**Table of maximum gap near the Fermi level and change in volume per atom for point defects in crystals that contain selenium**

The table lists maximum gap near the Fermi level and change in volume per atom for 14 point defects in crystals that contain selenium, calculated with r2SCAN in VASP 6.6.1.

<table>
<tr><th>crystal</th><th>crystal structure</th><th>defect</th><th>max. gap near the Fermi level (eV)</th><th>change in volume (%)</th></tr>
<tr><td>CaSe</td><td>rock salt</td><td>Pb-doped, cell of 32 atoms</td><td>2.674</td><td>0.994</td></tr>
<tr><td>Ga2BiSe4</td><td>P4/nnc</td><td>Zn-doped, cell of 28 atoms</td><td>2.081</td><td>-1.241</td></tr>
<tr><td>BeSe</td><td>zinc blende</td><td>12.5% I</td><td>1.859</td><td>4.776</td></tr>
<tr><td>Zn4Se3S</td><td>Cm</td><td>16.7% As</td><td>1.629</td><td>-0.308</td></tr>
<tr><td>Zn2SeS</td><td>P3m1</td><td>8.33% Sb</td><td>1.216</td><td>0.939</td></tr>
<tr><td>Mg2Cd2Te3Se</td><td>Cm</td><td>25% In</td><td>1.010</td><td>2.020</td></tr>
<tr><td>NbCu3Se4</td><td>P-43m</td><td>Mo-doped, cell of 32 atoms</td><td>0.966</td><td>-0.421</td></tr>
<tr><td>ZrSe2</td><td>Pca2_1</td><td>Cl-doped, cell of 24 atoms</td><td>0.849</td><td>-0.346</td></tr>
<tr><td>Cd2TeSe</td><td>R3m</td><td>As-doped, cell of 28 atoms</td><td>0.757</td><td>-0.385</td></tr>
<tr><td>Li2Cu2TeSe</td><td>P4mm</td><td>Bi-doped, cell of 24 atoms</td><td>0.604</td><td>0.222</td></tr>
<tr><td>GaCdSbSe</td><td>R3m</td><td>25% Ag</td><td>0.579</td><td>-1.401</td></tr>
<tr><td>GaCuSe2</td><td>I-42d</td><td>Sc-doped, cell of 32 atoms</td><td>0.520</td><td>3.997</td></tr>
<tr><td>Pb7SeS6</td><td>R-3m</td><td>16.7% Br</td><td>0.224</td><td>4.290</td></tr>
<tr><td>ScInSe2</td><td>R3m</td><td>P-doped, cell of 28 atoms</td><td>0.203</td><td>-0.186</td></tr>
</table>

Sorting the entries by maximum gap near the Fermi level does not produce any recognizable order in change in volume per atom.